Computed distance to the site's neighbours and change in volume per atom for a set of point defects in crystals that contain oxygen

For each of 9 point defects in crystals that contain oxygen, the workflow calculated the distance to the site's neighbours and change in volume per atom with PBEsol, using VASP 6.6.1. The results are collected in the following table.

<table>
<tr><th>crystal</th><th>crystal structure</th><th>defect</th><th>mean distance to neighbours (Å)</th><th>change in volume (%)</th></tr>
<tr><td>LaBiO3</td><td>R3c</td><td>Sn-doped, cell of 30 atoms</td><td>2.27</td><td>-2.0</td></tr>
<tr><td>SrTiO3</td><td>cubic perovskite</td><td>Ga-doped, cell of 35 atoms</td><td>1.97</td><td>0.1</td></tr>
<tr><td>Ba2ScTaO6</td><td>Pmm2</td><td>N-doped, cell of 40 atoms</td><td>1.97</td><td>0.2</td></tr>
<tr><td>LaYAl2O6</td><td>R32</td><td>Sr-doped, cell of 40 atoms</td><td>2.46</td><td>0.7</td></tr>
<tr><td>CuBiSeO</td><td>P4/nmm</td><td>Pt-doped, cell of 32 atoms</td><td>2.81</td><td>2.4</td></tr>
<tr><td>MgZn3O4</td><td>P3m1</td><td>16.7% Ag</td><td>2.17</td><td>3.2</td></tr>
<tr><td>Ta2O5</td><td>Pmmn</td><td>25% In</td><td>2.21</td><td>3.8</td></tr>
<tr><td>SiGe2SnO8</td><td>C2</td><td>Sb-doped, cell of 24 atoms</td><td>1.99</td><td>4.2</td></tr>
<tr><td>GeC3O8</td><td>C2</td><td>Sb-doped, cell of 24 atoms</td><td>2.03</td><td>20.6</td></tr>
</table>

The change in volume per atom gives little indication of the distance to the site's neighbours here, since the two do not follow each other in any clear way.